## Ionisation energy, band gap and electron affinity of films that contain rubidium

Using GPAW 26.7.0 at the HSE06@PBE level, we calculated the ionisation energy, band gap and electron affinity of 18 films that contain rubidium. The values are listed below. Structural relaxation was done beforehand, with PBE.

```
crystal         crystal structure                     film  ionisation energy (eV)  band gap (eV)  electron affinity (eV)
RbF(001)                rock salt                   17.2 Å                     7.4           6.77                     0.7
RbClO3(11-20)                 R3m                    6.1 Å                     7.6           6.72                     0.9
CsRbF2(11-20)                R-3m                    4.2 Å                     7.1           6.32                     0.8
Cs4RbF5(010)                 C2/m                    6.4 Å                     6.6           5.77                     0.9
RbNaICl(110)                 P4mm                    6.5 Å                     6.6           4.98                     1.6
Rb2KI3(001)                     –  11 Å, Rb at the surface                     6.2           4.80                     1.4
CsRbI2(11-20)                R-3m                    5.4 Å                     6.1           4.60                     1.5
RbNaHI(110)                  P4mm                    9.2 Å                     5.3           4.06                     1.3
RbAlO2(010)                Pna2_1                    4.0 Å                     5.5           3.77                     1.7
Rb5H4Cl(001)               I4/mmm                   12.4 Å                     4.3           3.63                     0.7
CsRbGa2S4(100)                 C2                   17.7 Å                     5.8           3.60                     2.2
RbLuSe2(11-20)               R-3m                    4.2 Å                     5.7           3.42                     2.2
CsRbH2(11-20)                R-3m                    4.4 Å                     3.9           3.19                     0.7
RbLaO2(11-20)                R-3m                    5.6 Å                     3.9           2.70                     1.2
Rb2S(111)                       –   9 Å, Rb at the surface                     3.6           2.58                     1.0
CsRbS(111)                      –   9 Å, Cs at the surface                     3.2           2.35                     0.8
RbAuBr3(010)                 C2/m                   11.2 Å                     6.9           1.64                     5.3
RbAu(110)               CsCl type                   11.9 Å                     3.8           1.19                     2.6
```

Of the crystals in the table, RbClO3(11-20) has the highest ionisation energy (7.6 eV) and CsRbS(111) the lowest ionisation energy (3.2 eV). There is a general tendency for the ionisation energy to rise with the band gap: a larger band gap mostly goes with a higher ionisation energy. RbNaHI(110) and RbAuBr3(010) go against this tendency. The band gap is larger for RbNaHI(110) (4.06 eV) than for RbAuBr3(010) (1.64 eV), whereas the ionisation energy of RbNaHI(110), 5.3 eV, is lower than that of RbAuBr3(010), 6.9 eV.